For 15 crystals that contain selenium, the maximum zone-centre phonon frequency without LO shift and effective electron mass were calculated with PBEsol, using VASP. The values are collected below.

```
crystal      structure  max. phonon at Γ, no LO shift (cm⁻¹)  electron mass (mₑ)
ScBiSeO2          I4mm                                511.70               0.326
Al2Se2S             Cm                                424.34               0.378
BaLi4Se2I2      P4/mmm                                383.10               0.559
BaSeS3          P2_1/m                                378.45               0.412
Mg6TeSe3S2        P3m1                                376.33               0.207
AlCuSe2          I-42d                                359.81               0.112
Zn5TeSeS3         Imm2                                310.52               0.126
Cd6SeS5           P3m1                                294.20               0.100
Mg3HgSe4         P-43m                                294.11               0.133
MgGaSe2I          P2/m                                291.80               0.139
Mg3Te2Se         P-3m1                                289.51               0.234
Mg2Cd2Te3Se         C2                                273.78               0.126
ScTlSe2           R-3m                                264.41               0.740
CaY2Se4         spinel                                221.63               0.468
Zn3CdTe3Se        Pmm2                                203.23               0.075
```

The maximum zone-centre phonon frequency without LO shift is highest for ScBiSeO2 (511.70 cm⁻¹) and lowest for Zn3CdTe3Se (203.23 cm⁻¹). Sorted by effective electron mass, the crystals show no clear pattern in their maximum zone-centre phonon frequencies without LO shift. Taking only the 3 crystals that contain cadmium, the mean maximum zone-centre phonon frequency without LO shift comes to 257.07 cm⁻¹, against 342.14 cm⁻¹ for the remaining ones.